The table lists the band gap, effective electron mass and effective hole mass of 8 crystals that contain calcium, calculated with PBEsol in Quantum ESPRESSO. The mean atomic mass column is taken from the formulas rather than computed.

| crystal | structure | band gap (eV) | mean atomic mass (u) | electron mass (mₑ) | hole mass (mₑ) |
|---|---|---|---|---|---|
| CaZnCd2O4 | P3m1 | 0.400 | 49.28 | 0.1 | 0.857 |
| CaZn2O3 | I4/mmm | 1.157 | 36.47 | 0.2 | 0.953 |
| Sr2Ca2As2O | Cmm2 | 1.128 | 60.18 | 0.3 | 0.343 |
| CaLi4N2 | I4_1/amd | 1.377 | 13.69 | 0.3 | 3.268 |
| CaAl2C2 | P-3m1 | 0.750 | 23.61 | 0.4 | 0.462 |
| Na3Ca2Cl7 | I4/mmm | 3.615 | 33.11 | 0.5 | 2.672 |
| Sr2CaMgF8 | I4/mmm | 6.262 | 32.63 | 0.6 | 2.201 |
| Ca3P2 | P-3m1 | 0.873 | 36.44 | 0.6 | 0.427 |

The largest band gap in the table belongs to Sr2CaMgF8 (6.262 eV), the smallest to CaZnCd2O4 (0.400 eV). Crystals with a larger band gap tend to have a larger effective hole mass as well.

Compare Sr2Ca2As2O and CaZnCd2O4: Sr2Ca2As2O has the larger band gap, 1.128 eV against 0.400 eV, yet its effective hole mass of 0.343 mₑ is smaller than the 0.857 mₑ found for CaZnCd2O4. Sr2CaMgF8 is another exception: its band gap of 6.262 eV is larger than the 1.377 eV of CaLi4N2, yet its effective hole mass of 2.201 mₑ is smaller than the 3.268 mₑ of CaLi4N2.

Band gaps calculated with PBEsol are usually smaller than measured ones.